Calculated change in volume per atom, maximum atomic spin moment and distance to the site's neighbours for point defects in crystals that contain sulfur

The table below lists change in volume per atom, maximum atomic spin moment and distance to the site's neighbours for 8 point defects in crystals that contain sulfur, calculated with r2SCAN+D3(BJ) in the unnamed code.

```
crystal  crystal structure                      defect  change in volume (%)  max. spin moment of an atom (μB)  mean distance to neighbours (Å)
TiS2             CdI2 type   V-doped, cell of 27 atoms                -0.935                              1.01                             2.38
GeS2                  Ibam  Al-doped, cell of 36 atoms                -0.561                              0.10                             2.26
ZnS               wurtzite  Re-doped, cell of 48 atoms                 0.080                              0.46                             2.31
MoS2              P6_3/mmc  Zn-doped, cell of 54 atoms                 0.595                              0.22                             2.49
Mo2SBr2               Cmcm  Te-doped, cell of 30 atoms                 0.719                              0.37                             2.77
AlS                 P6_3mc  Sb-doped, cell of 48 atoms                 1.298                              0.20                             2.57
SiS2                P2_1/c                    12.5% In                 1.523                              0.26                             2.47
HfS3                P2_1/m  Bi-doped, cell of 32 atoms                 2.780                              0.29                             2.93
```

Bi-doped HfS3 has the largest change in volume per atom here, at 2.780 %, and V-doped TiS2 the smallest, at -0.935 %. On the whole, the change in volume per atom rises with the distance to the site's neighbours: where the distance to the site's neighbours is larger, the change in volume per atom is mostly larger too. Te-doped Mo2SBr2 and SiS2 with 12.5% In go against this tendency. Te-doped Mo2SBr2 has the larger distance to the site's neighbours (2.77 Å against 2.47 Å), yet its change in volume per atom is smaller (0.719 % against 1.523 %).